This table lists the electron affinity, band gap and ionisation energy of 7 films that contain oxygen, as calculated with revTPSS in VASP 6.6.1. PBE was used beforehand to relax the crystal structures.

```
crystal          crystal structure                    film  electron affinity (eV)  band gap (eV)  ionisation energy (eV)
BaSrZrHfO6(100)                I-4                   5.9 Å                    1.19          3.760                   4.948
HfO2(100)                 P4_2/nmc                   9.0 Å                    1.72          3.275                   4.997
YIn3O6(0001)                     –  10 Å, Y at the surface                    1.73          1.905                   3.632
Ta2O5(010)                    Pmmn                  13.1 Å                    4.51          1.108                   5.614
SiO2(100)                 P4_12_12                  12.7 Å                    4.79          2.493                   7.284
CdMoSnO6(11-20)               P312                   5.3 Å                    4.88          2.631                   7.510
TiSiO4(100)                   Cmmm                   9.5 Å                    6.75          0.755                   7.504
```

The largest band gap in the table belongs to BaSrZrHfO6(100) (3.760 eV), the smallest to TiSiO4(100) (0.755 eV). In most cases, the crystals whose band gap is larger have a smaller electron affinity. One exception is CdMoSnO6(11-20): its band gap is larger than that of YIn3O6(0001) (2.631 eV against 1.905 eV), yet its electron affinity is larger (4.88 eV against 1.73 eV).